### Table of minimum direct gaps for crystals of three elements

The table lists the calculated minimum direct gaps of 11 crystals of three elements, obtained with TPSS in VASP. Structural relaxation preceded the calculations and was done with r2SCAN. Mean atomic masses derive from the formulas, not from the calculations.

| crystal | structure | mean atomic mass (u) | minimum direct gap (eV) |
|---|---|---|---|
| Zn3Te2Se | C222 | 88 | 0.529 |
| BaPdS2 | Imma | 77 | 0.662 |
| HfSO | P2_13 | 76 | 3.629 |
| LaLuO3 | P2_1/m | 72 | 4.164 |
| Mg3Te2Se | C222 | 68 | 1.393 |
| MgZn2Se3 | Imm2 | 65 | 1.914 |
| TaInO4 | P2/c | 60 | 3.990 |
| MoTe3O12 | P4/mmm | 42 | 0.341 |
| MgZnO2 | P3m1 | 30 | 1.833 |
| Si7SnC8 | Cm | 26 | 1.623 |
| Ti2Si3C5 | R3m | 24 | 1.053 |

Among these crystals the minimum direct gap is largest for LaLuO3 (4.164 eV) and smallest for MoTe3O12 (0.341 eV). Minimum direct gap and mean atomic mass are not clearly related in these crystals.